Below are maximum atomic spin moment, formation energy and volume per atom of 12 crystals that contain tin. They come from PBE calculations run in VASP 6.6.1. The formula of each crystal fixes its mean atomic mass. The calculations play no part in it.

| crystal | max. spin moment of an atom (μB) | formation energy (eV/atom) | mean atomic mass (u) | volume per atom (Å³) |
|---|---|---|---|---|
| Mn7Ni8Sn (R-3m) | 3.5 | −0.05 | 60.8 | 12.8 |
| Fe3SiSn (R3m) | 2.0 | −0.07 | 62.9 | 14.4 |
| VGeSnC (P-4m2) | 0.9 | 0.54 | 63.6 | 18.6 |
| YMn6Si2Ge2Sn2 (P6/mmm) | 2.1 | −0.26 | 66.0 | 15.2 |
| InNi6Sn (P4/mmm) | 0.2 | −0.12 | 73.2 | 13.1 |
| LiY4Cr3Sn4 (P6_3mc) | 3.6 | −0.35 | 82.8 | 23.4 |
| SrCoSn (Pnma) | 0.4 | −0.17 | 88.4 | 23.1 |
| GaCoSn2 (Cmce) | 0.0 | −0.09 | 91.5 | 19.8 |
| TiMnSn4 (P6_222) | 2.9 | −0.11 | 96.3 | 21.6 |
| SrNiAuSn2 (P4/nmm) | 0.0 | −0.50 | 116.1 | 23.0 |
| Hf10MnSn7 (P-31m) | 0.0 | −0.35 | 148.4 | 21.2 |
| Ni4SnBi12 (Im-3) | 0.0 | 0.01 | 168.3 | 26.9 |

Ni4SnBi12 has the largest volume per atom in the table, at 26.9 Å³. Mn7Ni8Sn has the smallest, at 12.8 Å³. Sorting by the volume per atom roughly sorts the crystals by the mean atomic mass as well, in the same direction. The tendency does not hold for LiY4Cr3Sn4 and Hf10MnSn7. LiY4Cr3Sn4 has a larger volume per atom (23.4 Å³ vs. 21.2 Å³). Its mean atomic mass is nonetheless lower (82.8 u vs. 148.4 u). A similar volume per atom does not mean a similar mean atomic mass. TiMnSn4 and Hf10MnSn7 have 21.6 Å³ and 21.2 Å³, but 96.3 u and 148.4 u.

With PBE, calculated volumes are usually a little too large. The densities are correspondingly a little too low.